Films with (010) faces: calculated ionisation energy and band gap

What follows is a table of 9 films with (010) faces together with their ionisation energy and band gap, each value calculated with HSE06@PBE in GPAW. A prior relaxation with PBEsol provided the crystal structures on which these calculations are based.

| crystal | crystal structure | film | ionisation energy (eV) | band gap (eV) |
|---|---|---|---|---|
| Pt2GeCO2(010) | Pc | 10.8 Å | 6.56 | 0.9 |
| Si5Ge(010) | Imm2 | 17.4 Å, H-capped | 4.88 | 1.4 |
| Al3GaS6(010) | Cm | 7.2 Å | 6.57 | 2.6 |
| Si2N2O(010) | – | 8 Å, N at the surface | 7.50 | 4.5 |
| Al2B3P5(010) | Cm | 3.4 Å | 6.11 | 2.3 |
| HfO2(010) | P2_1/c | 7.7 Å | 4.94 | 3.3 |
| AlBN2(010) | Cm | 5.3 Å | 5.91 | 3.2 |
| RbInBr4(010) | P2_1/c | 7.2 Å | 7.31 | 3.8 |
| GaAlN2(010) | Cm | 7.9 Å | 6.62 | 3.5 |

Among all entries, Si2N2O(010) shows the highest ionisation energy and Si5Ge(010) the lowest ionisation energy, with values of 7.50 eV and 4.88 eV respectively. As a broad tendency, the crystals with a higher ionisation energy are also the ones with a larger band gap, though not in every case. A counterexample appears with Pt2GeCO2(010) and HfO2(010): with 6.56 eV against 4.94 eV, Pt2GeCO2(010) has the higher ionisation energy, and still its band gap is smaller, at 0.9 eV compared with 3.3 eV. A similar ionisation energy, 4.88 eV for Si5Ge(010) and 4.94 eV for HfO2(010), does not lead to a similar band gap here: the values are 1.4 eV and 3.3 eV.